The table lists the volume per atom and density of 12 crystals of space group C2/c, calculated with PET-OMAD-S+D3(BJ) in UPET. The mean atomic mass in the table follows from the formula rather than from the calculations.

| crystal | volume per atom (Å³) | density (g/cm³) | mean atomic mass (u) |
|---|---|---|---|
| CaC2 | 15.1 | 2.356 | 21 |
| SrC2 | 18.1 | 3.423 | 37 |
| SiO2 | 13.9 | 2.397 | 20 |
| MgC2 | 11.6 | 2.310 | 16 |
| FeO4 | 12.7 | 3.140 | 24 |
| OsO4 | 15.4 | 5.478 | 51 |
| PbF4 | 12.7 | 7.383 | 57 |
| CO2 | 7.6 | 3.195 | 15 |
| CaGa4O7 | 13.3 | 4.484 | 36 |
| Mg3Al2N4 | 10.5 | 3.211 | 20 |
| BaS2 | 27.2 | 4.096 | 67 |
| Zn3Al2N4 | 13.5 | 4.182 | 34 |

Crystals with a higher mean atomic mass mostly have a larger volume per atom as well. The tendency does not hold for PbF4 and CaC2. Although PbF4 has a higher mean atomic mass (57 u against 21 u), its volume per atom is smaller than that of CaC2 (12.7 Å³ against 15.1 Å³).

Another exception comes from FeO4 and SiO2. The mean atomic mass of FeO4 is higher (24 u versus 20 u), yet FeO4 has a smaller volume per atom than SiO2, with 12.7 Å³ compared with 13.9 Å³. In the series MgC2 11.6 Å³, CaC2 15.1 Å³, SrC2 18.1 Å³, only one element changes, moving down its group, and the volume per atom increases at every step.